The table below lists the longitudinal speed of sound and mean nearest-neighbour distance of 9 crystals of space group C2/m, calculated with r2SCAN in the unnamed code.

| crystal | longitudinal speed of sound (km/s) | mean nearest-neighbour distance (Å) |
|---|---|---|
| NbRu4Mo | 5.9 | 2.594 |
| ZnCdHgO3 | 3.8 | 2.084 |
| LaInCu2O4 | 5.2 | 1.926 |
| GeSn2Te4 | 3.1 | 2.970 |
| ZnWO3 | 5.2 | 1.931 |
| InAu7O4 | 2.7 | 2.070 |
| V2Cd2O7 | 5.4 | 1.802 |
| Mg6Te5Se | 4.6 | 2.866 |
| NbW4Mo | 5.5 | 2.747 |

No clear connection between longitudinal speed of sound and mean nearest-neighbour distance appears in these data. At 2.970 Å, the mean nearest-neighbour distance of GeSn2Te4 is the largest in the table, while V2Cd2O7 has the smallest, 1.802 Å.